# Crystals that contain phosphorus: density, shear modulus and band gap

For 7 crystals that contain phosphorus I calculated the density, shear modulus and band gap with HSE06, using the unnamed plane-wave code, and collected the results in the table below.

```
crystal    structure  density (g/cm³)  shear modulus (GPa)  band gap (eV)
GaNi5P        P4/mmm              8.3                  100           0.00
MoP2          Cmc2_1              6.1                  148           0.00
Ga2CuPSe2      I-4m2              5.0                   37           1.28
Ga2CuPSeS     C222_1              4.7                   40           1.46
ZnGeP2         P-4m2              4.1                   54           0.92
AlB2SbP2        P3m1              3.9                   83           0.99
Al5InP6         C222              2.8                   48           2.30
```

On the whole, band gap and shear modulus move in opposite directions here. Where the band gap is larger, the shear modulus is usually lower. Al5InP6 and Ga2CuPSe2 go against the trend. The band gap is larger for Al5InP6 (2.30 eV versus 1.28 eV), but the shear modulus of Al5InP6 (48 GPa) is higher than that of Ga2CuPSe2 (37 GPa). If you sort by shear modulus, MoP2 comes out on top with 148 GPa and Ga2CuPSe2 at the bottom with 37 GPa.